Results for crystals of two elements: density of states near the Fermi level, maximum atomic spin moment and degree of spin polarisation near the Fermi level

This table lists the density of states near the Fermi level, maximum atomic spin moment and degree of spin polarisation near the Fermi level of 7 crystals of two elements. All values were calculated with HSE06 in VASP 6.6.1. Before these calculations, the structures had been relaxed with r2SCAN.

| crystal | structure | DOS within 0.2 eV of the Fermi level (states/eV per atom) | max. spin moment of an atom (μB) | degree of spin polarisation (%) |
|---|---|---|---|---|
| RuMo | CsCl type | 0.747 | 0.76 | 32.44 |
| MnPt3 | Cu3Au type | 0.485 | 4.27 | 18.72 |
| TiAu | CsCl type | 0.454 | 1.01 | 7.28 |
| GaFe3 | Cu3Au type | 0.353 | 2.80 | 34.16 |
| MnB2 | P6/mmm | 0.284 | 3.46 | 46.94 |
| MnAg3 | Cu3Au type | 0.280 | 4.51 | 18.06 |
| CrB2 | P6/mmm | 0.160 | 2.52 | 9.07 |

MnB2 has the highest degree of spin polarisation near the Fermi level in the table, at 46.94 %. TiAu has the lowest degree of spin polarisation near the Fermi level, at 7.28 %. In this table, the degree of spin polarisation near the Fermi level and the maximum atomic spin moment show no clear relation.